The Poisson's ratio, bulk modulus and longitudinal speed of sound tabulated here were calculated for 12 crystals of space group C2/m. The calculations used PBEsol and were run in VASP 6.6.1.

```
crystal	Poisson's ratio	bulk modulus (GPa)	longitudinal speed of sound (km/s)
Mg6TeSe5	0.2258	61.77	5.175
Zn2GeSnO6	0.2682	127.11	6.030
Y3ScGa2N6	0.3328	182.41	6.718
CaZnO2	0.2891	125.56	6.536
GeSn2Te4	0.3282	36.43	2.926
Ti5VC6	0.2075	276.32	10.250
Mg2ZnC3N6	0.3858	109.74	6.947
GeSn2Te2Se2	0.3766	48.91	3.251
ScIn2Cu3O6	0.3757	137.04	5.669
Na3Y2InS6	0.2458	49.06	5.021
Na3Sc2InS6	0.2473	53.98	5.516
Ba4Sr2H3N3	0.2488	36.71	3.600
```

Of the crystals listed, Ti5VC6 has the highest longitudinal speed of sound, at 10.250 km/s, and GeSn2Te4 the lowest longitudinal speed of sound, at 2.926 km/s. Taken as a whole, the table suggests that a higher bulk modulus usually accompanies a higher longitudinal speed of sound. Mg2ZnC3N6 and ScIn2Cu3O6 illustrate an exception: the longitudinal speed of sound of Mg2ZnC3N6 (6.947 km/s) is higher than that of ScIn2Cu3O6 (5.669 km/s), but the bulk modulus of Mg2ZnC3N6 (109.74 GPa) is lower than that of ScIn2Cu3O6 (137.04 GPa). If the table is divided according to whether the crystals contain tellurium, the 3 that do have a mean longitudinal speed of sound of 3.784 km/s and the rest 6.254 km/s.